For 8 crystals of three elements, I give the density, mean nearest-neighbour distance and band gap below. These are calculated values, obtained with LDA as implemented in CP2K. Unlike the other columns, the mean atomic mass follows from the formula alone. As is usual for LDA, the calculated band gaps are likely smaller than measured values.

```json
[
  {"crystal": "AlPS4 (P222)", "density (g/cm³)": 2.23, "mean nearest-neighbour distance (Å)": 2.08, "mean atomic mass (u)": 31.0, "band gap (eV)": 2.3},
  {"crystal": "Al3InAs4 (Pmm2)", "density (g/cm³)": 4.38, "mean nearest-neighbour distance (Å)": 2.46, "mean atomic mass (u)": 61.9, "band gap (eV)": 1.3},
  {"crystal": "Si4GeSn3 (Cm)", "density (g/cm³)": 4.60, "mean nearest-neighbour distance (Å)": 2.46, "mean atomic mass (u)": 67.6, "band gap (eV)": 0.0},
  {"crystal": "SiGe5N8 (Pm)", "density (g/cm³)": 5.14, "mean nearest-neighbour distance (Å)": 1.79, "mean atomic mass (u)": 35.9, "band gap (eV)": 3.1},
  {"crystal": "Si5PbC6 (Cm)", "density (g/cm³)": 5.26, "mean nearest-neighbour distance (Å)": 1.89, "mean atomic mass (u)": 35.0, "band gap (eV)": 1.0},
  {"crystal": "SiGe2Sn3 (P3m1)", "density (g/cm³)": 5.47, "mean nearest-neighbour distance (Å)": 2.54, "mean atomic mass (u)": 88.2, "band gap (eV)": 0.0},
  {"crystal": "SnSeS (Pm)", "density (g/cm³)": 5.51, "mean nearest-neighbour distance (Å)": 2.61, "mean atomic mass (u)": 76.6, "band gap (eV)": 0.5},
  {"crystal": "InAgS2 (R-3m)", "density (g/cm³)": 6.35, "mean nearest-neighbour distance (Å)": 2.64, "mean atomic mass (u)": 71.7, "band gap (eV)": 0.0}
]
```

On the whole, the mean nearest-neighbour distance follows the mean atomic mass: a higher mean atomic mass mostly comes with a larger mean nearest-neighbour distance. Compare SiGe5N8 with AlPS4: SiGe5N8 has the higher mean atomic mass (35.9 u versus 31.0 u), but a mean nearest-neighbour distance (1.79 Å) that is smaller than that of AlPS4 (2.08 Å). Of all entries, InAgS2 shows the largest mean nearest-neighbour distance, 2.64 Å. At the other end is SiGe5N8, with 1.79 Å.